The table lists defect formation energy and outward shift of the neighbours for 11 point defects in crystals that contain gallium, all calculated with PET-OMat-S in UPET.

```
crystal      crystal structure                                                                  defect  defect formation energy (eV)  mean outward shift of neighbours (Å)
AlGaInSb3                 P3m1                    Sb vacancy (next to 1 Al and 3 In), cell of 23 atoms                          1.99                                -0.283
GaIn2SbAs2                P3m1                                            Sb vacancy, cell of 23 atoms                          1.40                                -0.253
AlGaAsN                   P3m1                    As vacancy (next to 1 Al and 3 Ga), cell of 31 atoms                          0.95                                -0.241
AlGaIn2P4                 Pmm2                     P vacancy (next to 2 Ga and 2 In), cell of 31 atoms                          2.29                                -0.027
Ti2AlGa                   Cmmm  Al vacancy, +0.75% biaxial strain in the (100) plane, cell of 31 atoms                          2.36                                -0.011
Sr2AlGa3Au4              P-4m2                       Ga-on-Au antisite (site 1 of 3), cell of 30 atoms                          0.25                                -0.003
GaMo3                    Pm-3n                                     Mo-on-Ga antisite, cell of 32 atoms                          1.00                                 0.010
MgGaInO4                   R3m                                     Mg-on-Ga antisite, cell of 28 atoms                         -0.04                                 0.063
GaIn3As3P                 Pmm2                                     As-on-Ga antisite, cell of 32 atoms                          1.54                                 0.098
GaInO3                     R32                                     In-on-Ga antisite, cell of 40 atoms                          0.65                                 0.114
AlGa5N6                     Cm                              Ga vacancy (site 4 of 5), cell of 35 atoms                          7.16                                 0.190
```

Sorting by defect formation energy does not put the outward shift of the neighbours in any recognisable order. Each defect is neutral, and its energy assumes atoms are exchanged with the pure elements.